### Densities of states near the Fermi level of crystals of space group Cmmm

The densities of states near the Fermi level shown here for 7 crystals of space group Cmmm are calculated values. VASP was used, with optB88-vdW as the method. All structures had been relaxed beforehand, with PBE. Mean atomic masses are taken from the formulas and are not results of the calculations.

```
crystal  DOS within 0.2 eV of the Fermi level (states/eV per atom)  mean atomic mass (u)
VW                                                            0.90                   117
NbMo                                                          0.63                    94
TaVSe4                                                        0.71                    91
MoSiGe                                                        0.15                    66
Fe5Ni                                                         0.95                    56
FeNiCl4                                                       0.77                    43
FeNiH4                                                        0.55                    20
```

The density of states near the Fermi level of Fe5Ni, 0.95 states/eV per atom, is the highest value in the table. At the other end, 0.15 states/eV per atom is obtained for MoSiGe. No clear relation between density of states near the Fermi level and mean atomic mass is seen in this table.